## Formation energy and minimum direct gap in crystals that contain chlorine

Below are formation energy and minimum direct gap for 10 crystals that contain chlorine. The values come from PBE+SOC calculations run in SIESTA.

```
crystal	formation energy (eV/atom)	minimum direct gap (eV)
Cs2CdHgCl6 (Fm-3m)	-1.57	0.8
Ag3BrCl2 (P-6m2)	-0.49	0.8
In3BrCl2 (P-6m2)	-0.91	1.4
Tl3BrCl2 (P-6m2)	-1.05	2.1
NaClF2 (R-3m)	-1.63	3.0
AgCl (rock salt)	-0.51	3.0
Rb3BrCl2 (P-6m2)	-2.09	4.2
K3BrCl2 (P-6m2)	-2.07	4.3
CsCl (rock salt)	-2.25	4.9
LiCl (rock salt)	-1.93	6.2
```

The table shows a tendency: a higher formation energy goes mostly with a smaller minimum direct gap. The tendency does not always hold. For AgCl, the formation energy is higher than for Cs2CdHgCl6 (−0.51 eV/atom against −1.57 eV/atom), and still its minimum direct gap is larger (3.0 eV against 0.8 eV).